Computed net spin moment per atom and degree of spin polarisation near the Fermi level for crystals that contain tellurium

The entries in the table are the net spin moment per atom and degree of spin polarisation near the Fermi level of 9 crystals that contain tellurium, computed with PBE in CP2K. The atomic positions and cell shapes had already been relaxed with PBE+D3(BJ) before the present calculations.

| crystal | net moment per atom (μB) | degree of spin polarisation (%) |
|---|---|---|
| VReTe2S2 (P-6m2) | 0.14 | 19 |
| ReTeS (P-6m2) | 0.07 | 7 |
| ReTeSe (P-6m2) | 0.11 | 16 |
| V2TeSeS2 (P3m1) | 0.29 | 58 |
| Re2TeSeS2 (P3m1) | 0.08 | 15 |
| VTeSe (R3m) | 0.28 | 44 |
| VReTeSe3 (P3m1) | 0.19 | 13 |
| ReWTeSe3 (P3m1) | 0.09 | 29 |
| VTeSe (P-6m2) | 0.29 | 36 |

Among the entries, 6 crystals contain rhenium. Their net spin moment per atom averages 0.11 μB, while the others average 0.29 μB. Crystals with a higher degree of spin polarisation near the Fermi level tend to have a larger net spin moment per atom as well, although the trend is not without exceptions. ReWTeSe3 and VReTeSe3 show that the rule can fail. The degree of spin polarisation near the Fermi level is higher for ReWTeSe3 (29 %) than for VReTeSe3 (13 %), whereas the net spin moment per atom is smaller for ReWTeSe3 (0.09 μB) than for VReTeSe3 (0.19 μB).